The table below holds band gap and volume per atom for 7 crystals of space group P4_2/mnm that contain fluorine. All values were calculated with PBEsol using the unnamed code.

| crystal | band gap (eV) | volume per atom (Å³) |
|---|---|---|
| ZnF2 | 3.5 | 11.60 |
| FeF2 | 0.2 | 11.84 |
| CoF2 | 0.2 | 11.37 |
| NiF2 | 1.1 | 10.88 |
| MgF2 | 6.9 | 10.98 |
| CuF2 | 0.0 | 11.20 |
| MnF2 | 2.0 | 12.85 |

Band gap versus volume per atom: no discernible pattern. Of all entries, MgF2 has the largest band gap and CuF2 the smallest (6.9 eV and 0.0 eV).